For each of 10 point defects in crystals that contain hafnium, the table gives the density of states near the Fermi level and defect formation energy, computed with PBEsol using the VASP code.

```
crystal,crystal structure,defect,DOS within 0.4 eV of the Fermi level (states/eV per atom),defect formation energy (eV)
HfB2,P6/mmm,"B interstitial, cell of 25 atoms",0.14,8.6
Zr2HfTiN4,Pmm2,"N vacancy (site 1 of 4), cell of 31 atoms",0.37,3.4
Hf2Mn,Fd-3m,"Hf vacancy (6-fold site), cell of 23 atoms",1.02,3.1
HfTiSi4,Amm2,"Ti vacancy, cell of 29 atoms",0.25,2.8
Zr2Hf2C3N,R3m,"C-on-N antisite, cell of 32 atoms",0.16,2.1
HfPtTe2Se2,–,"Te vacancy (next to 1 Hf and 2 Pt), sheet, cell of 35 atoms",0.23,1.3
Hf2Ta3C5,Immm,"Ta-on-Hf antisite, cell of 30 atoms",0.28,0.8
Hf5NbAl2C4,P3m1,"C interstitial, cell of 37 atoms",0.28,0.6
Zr4HfSe10,R-3m,"Se vacancy (site 3 of 5), cell of 44 atoms",0.37,0.5
ZrHf2CN2,P3m1,"Hf-on-Zr antisite, cell of 24 atoms",0.28,-0.1
```

Of all the crystals here, the Hf vacancy in Hf2Mn has the highest density of states near the Fermi level, at 1.02 states/eV per atom, and the B interstitial in HfB2 the lowest density of states near the Fermi level, at 0.14 states/eV per atom. In this table, the density of states near the Fermi level does not rise or fall in any consistent way with the defect formation energy.

All defects considered are neutral. Their energies are given for atoms swapped with the pure elements.